## A table of elastic constant C12 and elastic constant C44 for crystals of two elements

The table lists the elastic constant C12 and elastic constant C44 of 12 crystals of two elements, calculated with PBEsol in VASP.

```
crystal               C12 (GPa)  C44 (GPa)
Ni3O4 (Fd-3m)             193.4       66.3
MoN (WC type)             192.5      133.6
AlPd3 (Cu3Au type)        169.2       96.6
TiNi (CsCl type)          165.5       52.5
Al2Co (I4/mmm)            156.0      148.1
ZrNi3 (Cu3Au type)        148.0       76.4
BeCu (CsCl type)          100.4       65.9
BaPd2 (cubic Laves)        76.0       41.2
HgSe2 (Pa-3)               54.8       14.4
Ga2Hg (antifluorite)       50.6        5.2
La3In (Cu3Au type)         33.2       26.7
ZrS2 (I-42d)                1.1        6.8
```

Ordered by elastic constant C12, the crystals fall roughly into the same order of elastic constant C44. The trend does not hold for Ni3O4 relative to Al2Co. The elastic constant C12 is higher for Ni3O4 (193.4 GPa) than for Al2Co (156.0 GPa), while the elastic constant C44 is lower for Ni3O4 (66.3 GPa) than for Al2Co (148.1 GPa). Among these crystals, the elastic constant C44 is highest for Al2Co (148.1 GPa) and lowest for Ga2Hg (5.2 GPa). The elastic constant C12 is 193.4 GPa for Ni3O4 and 192.5 GPa for MoN, nearly equal, whereas the elastic constant C44 is clearly different at 66.3 GPa and 133.6 GPa respectively.